For 11 crystals of space group R3m that contain arsenic we calculated the formation energy and density with r2SCAN+D3(BJ), using VASP 6.6.1, and the results are collected in the table below. The mean atomic mass needs no calculation, as it follows from the formula alone.

```
crystal    formation energy (eV/atom)  mean atomic mass (u)  density (g/cm³)
Ga5As2P3                      -0.4797                    59            4.690
In5As2P3                      -0.3568                    82            5.131
ScAsTeSe2                     -0.8242                    81            5.433
SiPbAs2                        0.0523                    96            5.535
SnPbAs2                       -0.0092                   119            5.871
GaAsTeSe2                     -0.1879                    86            5.893
SbAsTe2Se                     -0.1130                   106            6.183
BiAsTeSe2                     -0.1614                   114            6.870
HgSbAs                         0.0626                   132            7.556
Bi3As5                        -0.0066                   125            7.782
Bi7As                          0.0227                   192            9.334
```

At one end of the range sits HgSbAs, whose formation energy is 0.0626 eV/atom, and at the other end sits ScAsTeSe2, with -0.8242 eV/atom. As a rule, though not in every case, the crystals with a higher formation energy are also those with a higher mean atomic mass. A counterexample is SiPbAs2, whose formation energy (0.0523 eV/atom) is higher than that of SnPbAs2 (-0.0092 eV/atom) but whose mean atomic mass (96 u) is lower than the value for SnPbAs2 (119 u).